Crystals of space group P-6m2 that contain sulfur: density, lattice parameter a and formation energy

This table covers density, lattice parameter a and formation energy for 12 crystals of space group P-6m2 that contain sulfur. The numbers come from calculations. They were run in VASP with rev-vdW-DF2.

\begin{tabular}{lrrr}
\hline
crystal & density (g/cm³) & a (Å) & formation energy (eV/atom) \\
\hline
Nb2WS6 & 5.41 & 3.2686 & -1.1109 \\
TaNbW2S8 & 6.68 & 3.2435 & -1.0724 \\
TaWS4 & 7.32 & 3.2445 & -1.0685 \\
Nb3ReS8 & 5.29 & 3.3029 & -1.0192 \\
HfMoPb2S4 & 7.53 & 3.3816 & -0.9304 \\
NbReS4 & 6.14 & 3.2832 & -0.8291 \\
TaReS4 & 7.43 & 3.2851 & -0.8163 \\
VReS4 & 5.99 & 3.1732 & -0.7442 \\
TaSnS4 & 5.68 & 3.4499 & -0.6735 \\
ZnPbS2 & 5.00 & 3.8979 & -0.4998 \\
ReSnS4 & 5.96 & 3.4315 & -0.2626 \\
ReWTe2S2 & 8.82 & 3.4030 & -0.1828 \\
\hline
\end{tabular}

Compare the formation energy with the lattice parameter a. Crystals with a higher formation energy mostly have a larger lattice parameter a too. This is a tendency, not a rule. Not every pair fits. VReS4 has the higher formation energy, -0.7442 eV/atom compared with -1.0192 eV/atom for Nb3ReS8. Its lattice parameter a, 3.1732 Å, is smaller than the 3.3029 Å of Nb3ReS8.